Calculated mean nearest-neighbour distance and work function for sheets that contain niobium

For 17 sheets that contain niobium, we calculated the mean nearest-neighbour distance and work function with r2SCAN, running the unnamed code. Here is what came out.

```
crystal     mean nearest-neighbour distance (Å)  work function (eV)
NbWTe4                                   2.7445                 5.1
NbTeSe                                   2.6691                 5.3
TaNbMo2Se8                               2.5549                 5.6
NbMoSe4                                  2.5531                 5.7
NbSn3S8                                  2.5290                 5.9
NbSnS4                                   2.5008                 5.8
Nb3SnS8                                  2.4909                 5.6
Ta3NbS8                                  2.4691                 6.1
TaNbS4                                   2.4657                 6.1
TaNb3S8                                  2.4632                 6.2
TiNbS4                                   2.4585                 6.4
NbMoS4                                   2.4250                 6.2
TaNbW2S8                                 2.4243                 6.0
Nb2W2MoS10                               2.4162                 6.0
Nb2VMo3S12                               2.3960                 6.2
NbV2Mo3S12                               2.3756                 6.1
NbO2                                     2.0712                 7.1
```

On the whole, the work function goes down as the mean nearest-neighbour distance goes up, although some crystals may not fit the trend. A case that breaks the pattern is TiNbS4 next to NbV2Mo3S12. Its mean nearest-neighbour distance is larger, 2.4585 Å compared with 2.3756 Å, and still its work function is larger, 6.4 eV compared with 6.1 eV. For the 3 crystals that contain selenium, the work function comes to 5.5 eV on average, against 6.1 eV for the remaining ones. Of the crystals in the table, NbO2 has the largest work function, at 7.1 eV, and NbWTe4 the smallest, at 5.1 eV.